Selected sheets that contain selenium and their calculated interlayer binding energy, mean nearest-neighbour distance and layer spacing

This table gives calculated values of the interlayer binding energy, mean nearest-neighbour distance and layer spacing for 12 sheets that contain selenium. The calculations used PET-OMat-S+D3(BJ) and were carried out in UPET 0.3.1.

```
crystal                            form  binding energy of the two layers (J/m²)  mean nearest-neighbour distance (Å)  layer spacing (Å)
Sc2CdSe4        turned 180°, Se over Sc                                    0.315                               2.5542             12.958
BiSbSe3            parallel, Se over Sb                                    0.342                               2.8584              9.681
Bi2Se2S         turned 180°, Se over Bi                                    0.317                               2.8744              9.547
Bi2Se3    parallel, Se over a deeper Se                                    0.350                               2.9023              9.544
InSe               parallel, Se over Se                                    0.185                               2.6636              9.065
In2SeS           turned 180°, Se over S                                    0.185                               2.6001              8.915
GaInSeS            parallel, Se over In                                    0.294                               2.5109              8.026
GaSe            turned 180°, Se over Ga                                    0.283                               2.4642              7.971
TiSe2              parallel, Se over Se                                    0.291                               2.5650              6.701
MoSe2           turned 180°, Se over Mo                                    0.531                               2.5273              6.397
PtSeS               parallel, Se over S                                    0.304                               2.4420              5.976
PtSe2     parallel, Se over a deeper Se                                    0.646                               2.5163              4.993
```

The table shows a tendency for the mean nearest-neighbour distance to increase along with the layer spacing, such that crystals with a larger layer spacing mostly have a larger mean nearest-neighbour distance. One deviation concerns Sc2CdSe4 and Bi2Se3. The layer spacing is larger for Sc2CdSe4, at 12.958 Å against 9.544 Å, but the mean nearest-neighbour distance of Sc2CdSe4, 2.5542 Å, is smaller than that of Bi2Se3, 2.9023 Å. In the comparison of GaInSeS with TiSe2, the expected relation is again not observed: GaInSeS shows the larger layer spacing (8.026 Å versus 6.701 Å), and yet its mean nearest-neighbour distance of 2.5109 Å is smaller than the value of 2.5650 Å for TiSe2.